**Volume per atom, longitudinal speed of sound and Poisson's ratio for a set of crystals of space group Pm**

Here you will find 16 crystals of space group Pm, each with its volume per atom, longitudinal speed of sound and Poisson's ratio. None of these values are measured. They come from PET-OMAD-S calculations run in UPET.

```
crystal       volume per atom (Å³)  longitudinal speed of sound (km/s)  Poisson's ratio
Ta5Pt3Si8                    14.93                                4.66           0.3581
Sc2ZnSnN4                    13.77                                6.35           0.3470
Hf5Pt3Si8                    15.85                                4.46           0.3313
ZnCd2Te3                     32.04                                3.33           0.3288
Li4Cd2GeSnS8                 21.61                                4.24           0.3244
Cu4Bi3SbS8                   20.86                                3.80           0.3187
Sc2Al3Ga3N8                  11.71                                7.95           0.3087
SiSnPbC                      22.23                                4.06           0.3052
AlGa4In3Sb8                  30.82                                3.68           0.2892
Al5InAs3P3                   22.42                                5.84           0.2859
Si5PbN8                      11.39                                7.78           0.2631
Li6MoSiO8                    10.50                                6.21           0.2598
Zr3HfSi3Ge                   17.40                                5.82           0.2401
Ti3VSi4                      14.06                                7.94           0.2317
Si4GeSn2C5                   13.24                                7.52           0.2113
Si7SnC8                      10.99                               10.20           0.1970
```

As a rule, the volume per atom is smaller where the longitudinal speed of sound is higher. This is a tendency, not a strict law. Ti3VSi4 and Li6MoSiO8 go against this tendency. Ti3VSi4 has the higher longitudinal speed of sound of the two (7.94 km/s against 6.21 km/s), yet its volume per atom (14.06 Å³) is larger than that of Li6MoSiO8 (10.50 Å³).

Of the crystals in the table, 9 contain silicon. Their volume per atom averages 14.51 Å³, while the other crystals average 21.89 Å³. ZnCd2Te3 has the largest volume per atom in the table, at 32.04 Å³. The smallest volume per atom belongs to Li6MoSiO8, at 10.50 Å³.

Calculations of this kind do not tell us whether all of these crystals can actually be made. Some of them exist only on paper.